The mean nearest-neighbour distance, density of states near the Fermi level and c-axis product of resistivity and mean free path of 16 crystals of three elements were computed with PBEsol. The unnamed code was used for all runs, and the table shows the results.

```
crystal,structure,mean nearest-neighbour distance (Å),DOS within 0.2 eV of the Fermi level (states/eV per atom),c-axis product of resistivity and mean free path (×10⁻¹⁶ Ω m²)
Nb3CN2,I4/mmm,2.1766,0.443,7.2
TiTaSi,P3m1,2.6848,0.868,40.0
Al4CuIr,I422,2.5444,0.364,15.7
SrNi2Ge2,I4/mmm,2.5280,0.638,12.7
ScHfSn,P4/nmm,2.9691,0.685,51.1
InNi2Cu,P4/mmm,2.5961,0.355,10.9
ZrVC2,R-3m,2.1621,0.433,8.7
TaAlIr2,P4/mmm,2.6362,0.418,9.7
ZrNbC,R3m,2.2045,0.670,8.9
NiAgRu2,I4/mmm,2.5880,1.250,8.1
LaCdGe,P6_3mc,2.8442,0.815,15.2
Nb2GaC,R-3m,2.3317,0.437,11.7
Cu2SnSb,P-6m2,2.5969,0.384,11.5
CaPtO2,R-3m,1.9896,1.480,6.9
CaNi2Si2,I4/mmm,2.4355,0.575,11.0
BaMgSi3,I-4m2,2.7785,0.333,19.6
```

As a tendency, the mean nearest-neighbour distance is larger in crystals whose c-axis product of resistivity and mean free path is larger. Compare SrNi2Ge2 with TaAlIr2. The c-axis product of resistivity and mean free path is 12.7 ×10⁻¹⁶ Ω m² for SrNi2Ge2 and 9.7 ×10⁻¹⁶ Ω m² for TaAlIr2. The mean nearest-neighbour distance is 2.5280 Å for SrNi2Ge2 and 2.6362 Å for TaAlIr2, so it is smaller for the crystal with the larger c-axis product of resistivity and mean free path. Nb2GaC and NiAgRu2 also break the trend. Nb2GaC has the larger c-axis product of resistivity and mean free path (11.7 ×10⁻¹⁶ Ω m² against 8.1 ×10⁻¹⁶ Ω m²), but its mean nearest-neighbour distance is smaller (2.3317 Å against 2.5880 Å). ScHfSn has the largest c-axis product of resistivity and mean free path in the table, 51.1 ×10⁻¹⁶ Ω m². CaPtO2 has the smallest, 6.9 ×10⁻¹⁶ Ω m².